# Computed volume per atom and density for crystals of four elements

We calculated the volume per atom and density of 17 crystals of four elements with MACE-MPA-0 in MACE. The table collects the results. Mean atomic masses are obtained from the formulas alone and are not results of the calculations.

| crystal | structure | mean atomic mass (u) | volume per atom (Å³) | density (g/cm³) |
|---|---|---|---|---|
| Na2AlBS4 | I-4 | 27 | 19.78 | 2.23 |
| Mg2Ge2AsP3 | C2 | 45 | 23.03 | 3.26 |
| Ca3BiAs2P | P-6m2 | 73 | 35.85 | 3.37 |
| Si4GeSn2C | Cm | 54 | 21.17 | 4.26 |
| RbMnCuN2 | P-4m2 | 46 | 16.59 | 4.64 |
| Ga3In3As4P2 | Pm | 76 | 25.63 | 4.94 |
| ZnBeTeSe | R3m | 70 | 23.26 | 5.01 |
| Mg2AlIn3O8 | R-3m | 39 | 12.32 | 5.28 |
| MgZnHgSe3 | Cm | 88 | 27.12 | 5.38 |
| K2LiOs2O6 | R-3 | 51 | 14.04 | 6.04 |
| NiIrRuSi6 | Imm2 | 58 | 14.81 | 6.49 |
| Ba3SrSn4O12 | P-42m | 58 | 14.44 | 6.71 |
| CsLaSn2O6 | I-42m | 61 | 14.41 | 6.97 |
| TiTaNb2C4 | P3m1 | 58 | 12.85 | 7.47 |
| Lu2ScInN4 | I-4m2 | 71 | 12.63 | 9.30 |
| Al3Cu4PtRu4 | Cm | 78 | 13.37 | 9.67 |
| NbWCN | Pmm2 | 76 | 10.69 | 11.76 |

A higher density mostly goes with a smaller volume per atom. One exception is MgZnHgSe3, whose density (5.38 g/cm³) is higher than that of Na2AlBS4 (2.23 g/cm³) while its volume per atom (27.12 Å³) is larger than that of Na2AlBS4 (19.78 Å³).

Although the atoms of MgZnHgSe3 take up more room than those of Na2AlBS4, they are heavier on average (88 u against 27 u), which makes MgZnHgSe3 the denser of the two. Crystals that contain nitrogen (3 in the table) average 8.57 g/cm³ in density, the others 5.51 g/cm³.